In this experiment the maximum shift of a host atom and defect formation energy of 15 point defects in crystals that contain oxygen were computed with SevenNet-0, and SevenNet was used for all runs. The table collects the results.

```
crystal    crystal structure                                      defect  max. shift of a host atom (Å)  defect formation energy (eV)
MgZnO2              I4_1/amd                Mg vacancy, cell of 31 atoms                           0.21                          6.91
YScSi2O7                  C2   O vacancy (site 2 of 4), cell of 32 atoms                           0.27                          6.57
Mg5ZnO6                   Cm   O vacancy (site 5 of 6), cell of 35 atoms                           0.46                          5.97
YNbO4                   P2/c   O vacancy (3-fold site), cell of 23 atoms                           0.13                          5.96
MgZn2O3               Cmc2_1  Zn vacancy (site 1 of 2), cell of 23 atoms                           0.32                          5.60
RuPbO4               P-42_1m                Ru vacancy, cell of 23 atoms                           0.99                          4.64
MgAlInO4                 R3m         In-on-Al antisite, cell of 28 atoms                           0.21                          4.11
BeO                 wurtzite            F interstitial, cell of 37 atoms                           1.11                          2.94
LaYNb2O8                  C2           La interstitial, cell of 25 atoms                           0.45                          2.89
Zr3TiO8                I-42m            O interstitial, cell of 25 atoms                           0.86                          1.95
Sc2AlInO6                 R3            O interstitial, cell of 41 atoms                           0.69                          1.94
HfO2                    Pbca            O interstitial, cell of 25 atoms                           0.76                          1.29
KLiTa2O6                  R3            O interstitial, cell of 31 atoms                           1.02                          1.06
Cu2SeO                 P-4m2           Se interstitial, cell of 33 atoms                           1.90                          0.69
Al2SnPbO6                 R3         Al-on-Pb antisite, cell of 40 atoms                           0.51                         −2.76
```

In most pairs of crystals, the one with the higher defect formation energy has the smaller maximum shift of a host atom. Compare the F interstitial in BeO with the Al-on-Pb antisite in Al2SnPbO6: although the F interstitial in BeO has the higher defect formation energy, 2.94 eV as opposed to −2.76 eV, its maximum shift of a host atom (1.11 Å) is larger than that of the Al-on-Pb antisite in Al2SnPbO6 (0.51 Å). No crystal here exceeds the Se interstitial in Cu2SeO in maximum shift of a host atom, which reaches 1.90 Å, and none falls below the O vacancy in YNbO4, which comes to 0.13 Å.

The energies listed are for neutral defects, where atoms are exchanged with the pure elements.